## Crystals that contain phosphorus: densities

Below are calculated densities for 12 crystals that contain phosphorus. The values come from PBE calculations run in CP2K. The mean atomic mass is not a result of the calculations. It follows from the formula.

\begin{tabular}{lrr}
\hline
crystal & density (g/cm³) & mean atomic mass (u) \\
\hline
Lu2BiP (R-3m) & 9.69 & 147.5 \\
CoP2O6 (P4\_2/mnm) & 4.71 & 24.1 \\
Sc2PBr2Cl (Pmmm) & 3.54 & 52.7 \\
GaInAsP (R3m) & 4.76 & 72.6 \\
In5As4P (I-4m2) & 5.15 & 90.5 \\
TaNbP2 (Fmm2) & 8.72 & 84.0 \\
Ca3PCl3 (Pm-3m) & 2.28 & 36.8 \\
In5Sb4P (R3m) & 5.22 & 109.2 \\
Al2AsP (R3m) & 2.98 & 40.0 \\
In4Sb2AsP (P222) & 5.17 & 101.1 \\
Hf4P4C (I4/mmm) & 6.61 & 94.4 \\
In3AsPN (Imm2) & 5.42 & 77.4 \\
\hline
\end{tabular}

- Where the mean atomic mass is higher, the density is usually higher too.
- Compare In5Sb4P and TaNbP2: mean atomic mass 109.2 u and 84.0 u, density 5.22 g/cm³ and 8.72 g/cm³. Despite the higher mean atomic mass, In5Sb4P has the lower density.
- In5Sb4P is less dense than TaNbP2 although its atoms are heavier, since each atom occupies more volume, 34.71 Å³ against 15.98 Å³.
- The density ranges from 2.28 g/cm³ for Ca3PCl3 to 9.69 g/cm³ for Lu2BiP.